Results for point defects in crystals that contain gallium: outward shift of the neighbours, gap between filled and empty levels and maximum shift of a host atom

The table below lists outward shift of the neighbours, gap between filled and empty levels and maximum shift of a host atom for 8 point defects in crystals that contain gallium. All values were calculated with r2SCAN in the unnamed plane-wave code.

| crystal | crystal structure | defect | mean outward shift of neighbours (Å) | gap between filled and empty levels (eV) | max. shift of a host atom (Å) |
|---|---|---|---|---|---|
| ScGaSiGeO7 | P1 | O vacancy (site 5 of 7), cell of 32 atoms | −0.37 | 4.0 | 0.6 |
| Ga2Se2S | Imm2 | Se vacancy, cell of 44 atoms | −0.13 | 1.8 | 0.7 |
| Ga5As4P | Cm | P-on-As antisite (site 2 of 4), cell of 30 atoms | −0.06 | 1.2 | 0.1 |
| Sc3Ga2InN6 | Cm | Sc-on-Ga antisite (site 1 of 2), cell of 24 atoms | 0.04 | 1.6 | 0.1 |
| Al5GaN6 | Cm | Ga-on-Al antisite (site 3 of 5), cell of 36 atoms | 0.05 | 4.2 | 0.1 |
| ScGaCu2O4 | P-3m1 | Cu vacancy, cell of 31 atoms | 0.08 | 0.0 | 0.1 |
| Ga2CdSe4 | I-4 | Cd-on-Ga antisite (site 2 of 2), cell of 35 atoms | 0.20 | 0.0 | 0.2 |
| AlGaIn2N4 | P3m1 | Al vacancy, cell of 31 atoms | 0.33 | 0.4 | 0.3 |

In most cases, a larger gap between filled and empty levels goes with a smaller outward shift of the neighbours. An exception: the Ga-on-Al antisite in Al5GaN6 has a larger gap between filled and empty levels than the Se vacancy in Ga2Se2S (4.2 eV, 1.8 eV), but a larger outward shift of the neighbours (0.05 Å, −0.13 Å).